**Bulk modulus, transverse speed of sound and band gap across crystals of three elements**

The table lists 10 crystals of three elements with their bulk modulus, transverse speed of sound and band gap. I calculated all values with r2SCAN in the unnamed code.

| crystal | structure | bulk modulus (GPa) | transverse speed of sound (km/s) | band gap (eV) |
|---|---|---|---|---|
| MgCd3S4 | P-43m | 60.19 | 2.09 | 2.12 |
| KGdTe2 | R-3m | 29.36 | 1.90 | 1.40 |
| Sc2InN3 | I4/mmm | 202.38 | 4.87 | 0.93 |
| In2SbAs | Pmn2_1 | 49.35 | 2.11 | 0.00 |
| In2SbAs | P-4m2 | 49.53 | 2.10 | 0.00 |
| In4Bi3As | P-43m | 40.06 | 1.64 | 0.00 |
| In2SbAs | Pmm2 | 49.38 | 2.11 | 0.00 |
| Lu4SeS3 | Pm-3m | 105.97 | 2.21 | 0.00 |
| In2BiAs | P-4m2 | 44.79 | 1.80 | 0.00 |
| TiTaSi4 | F222 | 170.03 | 4.47 | 0.00 |

I find the highest bulk modulus for Sc2InN3 (202.38 GPa) and the lowest for KGdTe2 (29.36 GPa). On the whole, the bulk modulus follows the transverse speed of sound: a higher transverse speed of sound mostly comes with a higher bulk modulus.

Compare In2SbAs (Pmn2_1) with MgCd3S4: In2SbAs (Pmn2_1) has the higher transverse speed of sound (2.11 km/s versus 2.09 km/s), but a bulk modulus (49.35 GPa) that is lower than that of MgCd3S4 (60.19 GPa). Mean bulk modulus: 46.62 GPa for the 5 crystals that contain arsenic, 113.59 GPa for all others.